Calculated density, lattice parameter c and volume per atom of crystals of space group Cmc2_1 that contain nitrogen

For this exercise I calculated the density, lattice parameter c and volume per atom of 10 crystals of space group Cmc2_1 that contain nitrogen with PET-OMat-S+D3(BJ), running UPET 0.3.1, and collected the results in the table below.

| crystal | density (g/cm³) | c (Å) | volume per atom (Å³) |
|---|---|---|---|
| Al3BN4 | 3.355 | 4.7205 | 9.142 |
| AuSi2N3 | 7.343 | 5.0278 | 11.124 |
| AlGa2N3 | 5.183 | 5.1347 | 11.130 |
| In2BN3 | 6.834 | 5.0216 | 11.439 |
| Si2N2O | 2.801 | 4.8547 | 11.876 |
| In3BN4 | 6.874 | 5.1178 | 12.419 |
| AlIn2N3 | 6.040 | 5.4584 | 13.684 |
| Ge2N2O | 4.556 | 5.1437 | 13.797 |
| GaIn2N3 | 6.663 | 5.5411 | 14.180 |
| ScIn2N3 | 5.748 | 5.6186 | 15.245 |

On the whole, volume per atom rises with lattice parameter c in this table, though not in every case. There are exceptions, such as AuSi2N3 and Si2N2O: AuSi2N3 has the larger lattice parameter c (5.0278 Å against 4.8547 Å), yet its volume per atom is smaller (11.124 Å³ against 11.876 Å³). If I take only the 5 crystals that contain indium, the mean lattice parameter c is 5.3515 Å. Without them it is 4.9763 Å.